The table lists the density, minimum direct gap and lattice parameter a of 11 crystals of space group Fm-3m that contain oxygen, which I calculated with r2SCAN in VASP. The mean atomic mass is not a calculated result but follows from the formula.

| crystal | density (g/cm³) | minimum direct gap (eV) | a (Å) | mean atomic mass (u) |
|---|---|---|---|---|
| TaInSn2O6 | 7.615 | 2.30 | 8.187 | 63 |
| Na2TaNbO6 | 5.610 | 2.37 | 7.896 | 42 |
| Ba2MgMoO6 | 6.147 | 2.53 | 8.095 | 49 |
| Sr2HfTiO6 | 6.420 | 2.98 | 8.015 | 50 |
| HfSnPb2O6 | 9.741 | 3.10 | 8.196 | 81 |
| Ca2ZnWO6 | 5.840 | 3.30 | 7.850 | 43 |
| Ba2ZnWO6 | 7.639 | 3.50 | 8.138 | 62 |
| Sr2ZnWO6 | 6.846 | 3.54 | 7.963 | 52 |
| La2ScGaO6 | 6.505 | 3.63 | 7.930 | 49 |
| Ba2ZrHfO6 | 7.255 | 3.91 | 8.370 | 64 |
| Sr2ZrHfO6 | 6.385 | 4.08 | 8.256 | 54 |

Most crystals with a higher mean atomic mass also have a larger lattice parameter a. TaInSn2O6 and Sr2ZrHfO6 go against this. TaInSn2O6 has the higher mean atomic mass of the two (63 u against 54 u), but its lattice parameter a of 8.187 Å is smaller than the 8.256 Å of Sr2ZrHfO6.

Whether every crystal here can be made is not something these calculations show. Some of them exist only on paper.